### Films that contain phosphorus: calculated band gap and mean nearest-neighbour distance

Calculations with PBEsol, carried out in GPAW 26.7.0, provide the band gap and mean nearest-neighbour distance of the 13 films that contain phosphorus listed below.

```
crystal          crystal structure                     film  band gap (eV)  mean nearest-neighbour distance (Å)
Ba5P4(100)                    Pnma                    8.3 Å          0.586                               2.9174
La2Sb2PTe(100)                   –    9 Å, P at the surface          0.000                               2.8597
Na3P(10-10)               P6_3/mmc                   12.8 Å          0.000                               2.7483
TaAsP(100)                    C2/m                   11.9 Å          0.000                               2.5439
Ta3SiAs2P3(100)                  –  12 Å, Si at the surface          0.000                               2.5166
Nb2AsP(010)                   Imm2                    6.8 Å          0.000                               2.4936
ScP(110)                 rock salt                    3.7 Å          0.658                               2.4862
AlSn2P3(100)                     –  12 Å, Al at the surface          0.000                               2.4752
NbP(110)                    I4_1md                    8.2 Å          0.000                               2.4606
As3P(10-11)                   R-3m                    5.4 Å          0.000                               2.3692
ZnGeP2(110)                  I-42d                    3.8 Å          1.279                               2.2599
MnP(100)                      Pnma                   10.3 Å          0.000                               2.2594
MoP4(001)                     C2/c                    8.1 Å          0.000                               2.2220
```

The mean nearest-neighbour distance ranges from 2.2220 Å for MoP4(001) to 2.9174 Å for Ba5P4(100). From these data, no systematic connection between band gap and mean nearest-neighbour distance can be identified.